### Crystals that contain molybdenum, calculated volume per atom and formation energy

I calculated the volume per atom and formation energy for 11 crystals that contain molybdenum with MACE-MPA-0, using MACE, and list the results below.

```
crystal            volume per atom (Å³)  formation energy (eV/atom)
K2MoBr3Cl3 (R3m)                 31.763                     -1.3960
ZrMoP (P-62m)                    15.948                     -0.9955
TaPt2Mo (Pmm2)                   15.796                     -0.4841
TiAl2Mo (Pmmm)                   15.501                     -0.3215
MnGa2Mo (P2_1/m)                 14.503                     -0.0831
ZrMoN (P3m1)                     13.854                     -0.6988
Co3W2Mo3 (C2)                    13.826                      0.1935
Mo2AlC (P6_3/mmc)                13.253                     -0.1895
Zr2HfMoC4 (Cm)                   12.909                     -0.2441
W2MoN3 (Immm)                    10.606                      0.0068
V2WMo2C5 (R-3m)                   9.921                     -0.0571
```

Where the volume per atom is larger, the formation energy tends to be lower. TiAl2Mo and ZrMoN go against this: TiAl2Mo has the larger volume per atom of the two (15.501 Å³ against 13.854 Å³), yet its formation energy is higher (-0.3215 eV/atom against -0.6988 eV/atom).

Another case I noted: the volume per atom of MnGa2Mo is larger than that of Zr2HfMoC4 (14.503 Å³ and 12.909 Å³), while its formation energy, at -0.0831 eV/atom, is higher than the -0.2441 eV/atom I obtained for Zr2HfMoC4. With volume per atom values of 13.854 Å³ and 13.826 Å³, ZrMoN and Co3W2Mo3 are almost equal in this respect, yet their formation energy differs clearly: -0.6988 eV/atom against 0.1935 eV/atom.